### Results: mean nearest-neighbour distance and minimum direct gap of crystals that contain strontium

The table below lists the mean nearest-neighbour distance and minimum direct gap of 9 crystals that contain strontium, as calculated with r2SCAN in VASP. No calculation is involved in the mean atomic mass, which is determined by the formula.

| crystal | mean atomic mass (u) | mean nearest-neighbour distance (Å) | minimum direct gap (eV) |
|---|---|---|---|
| Sr2CaBi2 (P-3m1) | 126.7 | 3.3566 | 0.5 |
| SrMg2P2 (P-3m1) | 39.6 | 2.7039 | 2.6 |
| SrZn2P2 (P-3m1) | 56.1 | 2.5723 | 1.3 |
| SrS2 (Immm) | 50.6 | 2.4249 | 1.9 |
| Ba3SrSn2O8 (Amm2) | 61.8 | 2.2160 | 3.4 |
| SrSnO2 (R3m) | 59.6 | 2.1997 | 2.8 |
| SrHfO3 (Cmcm) | 62.8 | 2.1799 | 4.6 |
| SrGeO3 (P6_3mc) | 41.6 | 2.0377 | 4.1 |
| Ba2SrSi6N2O12 (P3) | 32.6 | 1.7661 | 5.6 |

The smallest mean nearest-neighbour distance was calculated for Ba2SrSi6N2O12, 1.7661 Å, whereas Sr2CaBi2 reaches the largest mean nearest-neighbour distance in the set, 3.3566 Å. The mean nearest-neighbour distances roughly run against the minimum direct gaps, with the smaller mean nearest-neighbour distances found mostly among the crystals of larger minimum direct gap. This does not hold for SrMg2P2 compared with SrZn2P2. With a larger minimum direct gap, 2.6 eV versus 1.3 eV, SrMg2P2 nonetheless has a larger mean nearest-neighbour distance, 2.7039 Å versus 2.5723 Å.